## Electronic permittivity, static permittivity, shear modulus and lattice parameter a calculated for crystals of space group F-43m that contain oxygen

We calculated the electronic permittivity, static permittivity, shear modulus and lattice parameter a of 11 crystals of space group F-43m that contain oxygen with PBEsol in VASP 6.6.1. The results are collected in the table.

```json
[
  {"crystal": "HfGeO4", "electronic relative permittivity": 2.30, "static relative permittivity": 4.02, "shear modulus (GPa)": 18, "a (Å)": 8.45},
  {"crystal": "HfSiO4", "electronic relative permittivity": 2.24, "static relative permittivity": 3.82, "shear modulus (GPa)": 22, "a (Å)": 8.20},
  {"crystal": "TiCO4", "electronic relative permittivity": 3.24, "static relative permittivity": 7.75, "shear modulus (GPa)": 35, "a (Å)": 7.31},
  {"crystal": "SiGeO4", "electronic relative permittivity": 2.17, "static relative permittivity": 4.33, "shear modulus (GPa)": 41, "a (Å)": 7.68},
  {"crystal": "SiCO4", "electronic relative permittivity": 2.33, "static relative permittivity": 5.00, "shear modulus (GPa)": 71, "a (Å)": 6.85},
  {"crystal": "MgAl4HgO8", "electronic relative permittivity": 3.74, "static relative permittivity": 9.76, "shear modulus (GPa)": 73, "a (Å)": 8.31},
  {"crystal": "Mg4TiSnO8", "electronic relative permittivity": 3.76, "static relative permittivity": 9.97, "shear modulus (GPa)": 76, "a (Å)": 8.48},
  {"crystal": "MgZnGa4O8", "electronic relative permittivity": 3.94, "static relative permittivity": 10.59, "shear modulus (GPa)": 79, "a (Å)": 8.36},
  {"crystal": "BaSrTiSnO6", "electronic relative permittivity": 5.13, "static relative permittivity": 41.87, "shear modulus (GPa)": 102, "a (Å)": 8.04},
  {"crystal": "BaSrNbAlO6", "electronic relative permittivity": 4.79, "static relative permittivity": 26.91, "shear modulus (GPa)": 109, "a (Å)": 7.86},
  {"crystal": "BaTaSbO6", "electronic relative permittivity": 4.70, "static relative permittivity": 20.23, "shear modulus (GPa)": 119, "a (Å)": 7.94}
]
```

A plot of the lattice parameter a against the electronic permittivity would show no clear trend for this set.